For 18 crystals that contain gold, the table gives the density and elastic constant C11 that PBEsol calculations in GPAW yield. The calculations do not produce the mean atomic mass. It follows from the formula.

```
crystal	density (g/cm³)	C11 (GPa)	mean atomic mass (u)
InCd2AuSe4 (I-42m)	6.420	68	106.6
In3AuSb2Te2 (P-4m2)	6.460	75	130.0
AgAuI2 (R3m)	6.942	52	139.7
Mg2CdAu (Heusler)	8.045	82	89.5
Li2AuSn (F-43m)	8.153	81	82.4
Ti3AuC (Pm-3m)	8.262	397	70.5
LiGa2Au (Heusler)	9.066	86	85.8
Au2Se (Pn-3m)	9.280	67	157.6
MgAu (CsCl type)	10.598	111	110.6
InAgAu (half-Heusler)	10.774	91	139.9
LaAu (CsCl type)	10.822	95	167.9
TiCu2Au (P4/mmm)	10.915	163	93.0
Zn2AgAu (Heusler)	11.880	140	108.9
InAg2Au (P-3m1)	12.009	127	131.9
Au2O (Pn-3m)	12.854	118	136.6
CdAu (CsCl type)	14.064	117	154.7
NiAu3 (Cu3Au type)	17.238	205	162.4
Au3Pd (Cu3Au type)	17.453	200	174.3
```

The lowest elastic constant C11 belongs to AgAuI2 (52 GPa), the highest elastic constant C11 to Ti3AuC (397 GPa). In most cases, a crystal with a higher density also shows a higher elastic constant C11. CdAu runs against this tendency: its density is higher than that of Ti3AuC (14.064 g/cm³ against 8.262 g/cm³), yet its elastic constant C11 is lower (117 GPa against 397 GPa). A similar density, 8.153 g/cm³ for Li2AuSn and 8.262 g/cm³ for Ti3AuC, does not bring a similar elastic constant C11. The values are 81 GPa and 397 GPa.